Crystals of the Cu3Au type: linear thermal expansion coefficient at 300 K, Young's modulus and lattice parameter a

The following table holds calculated values. It gives the linear thermal expansion coefficient at 300 K, Young's modulus and lattice parameter a for 10 crystals of the Cu3Au type. The calculations used PET-OMAD-S in UPET.

```
crystal,linear thermal expansion at 300 K (×10⁻⁶/K),Young's modulus (GPa),a (Å)
Ir3Ru,6,639,3.813
Rh3Ir,7,482,3.791
HfZn3,9,125,3.987
CuPt3,9,201,3.840
Ti3Al,10,118,4.009
VZn3,11,175,3.759
AgPd3,14,118,3.915
CdAu3,17,54,4.118
YIn3,21,76,4.563
AlCu3,22,137,3.630
```

In most cases, the crystal with the larger linear thermal expansion coefficient at 300 K has the lower Young's modulus. AlCu3 and Ti3Al go against this tendency. The linear thermal expansion coefficient at 300 K of AlCu3 is larger, at 22 ×10⁻⁶/K against 10 ×10⁻⁶/K. Yet its Young's modulus is higher, at 137 GPa against 118 GPa. VZn3 and HfZn3 form another exception. VZn3 has the larger linear thermal expansion coefficient at 300 K, at 11 ×10⁻⁶/K against 9 ×10⁻⁶/K. Yet its Young's modulus is higher, at 175 GPa against 125 GPa. AlCu3 has the largest linear thermal expansion coefficient at 300 K in the table, at 22 ×10⁻⁶/K. Ir3Ru has the smallest, at 6 ×10⁻⁶/K.